The table lists volumes per atom for 9 crystals that contain molybdenum, calculated with LDA in SIESTA 5.4.2. The mean atomic mass is not a calculated result but follows from the formula.

```
crystal          mean atomic mass (u)  volume per atom (Å³)
WMoSe6 (P4/mmm)                 94.20                 29.16
NbMo3 (R-3m)                    95.19                 15.60
W2MoO9 (P4/mmm)                 50.64                 13.46
W7Mo (P-4m2)                   172.85                 15.65
MoC (P6_3/mmc)                  53.98                 10.11
TiMo3 (Cmmm)                    83.93                 15.14
Pt4Mo (I4/m)                   175.25                 14.69
Ti3MoSi8 (C222)                 38.69                 13.39
TiMo2Si6 (C222)                 45.36                 13.21
```

WMoSe6 has the largest volume per atom in the table (29.16 Å³), and MoC has the smallest volume per atom (10.11 Å³). Crystals with a larger volume per atom tend to have a higher mean atomic mass. An exception: WMoSe6 has a larger volume per atom than Pt4Mo (29.16 Å³ against 14.69 Å³), yet its mean atomic mass is lower (94.20 u against 175.25 u). A further exception is Ti3MoSi8 compared with MoC. The volume per atom of Ti3MoSi8 (13.39 Å³) is larger than that of MoC (10.11 Å³), but its mean atomic mass (38.69 u) is lower than that of MoC (53.98 u). If the table is split, the 3 crystals that contain tungsten come to a mean volume per atom of 19.42 Å³, the rest to 13.69 Å³. Close in volume per atom (15.60 Å³, 15.65 Å³), NbMo3 and W7Mo are clearly apart in mean atomic mass (95.19 u, 172.85 u).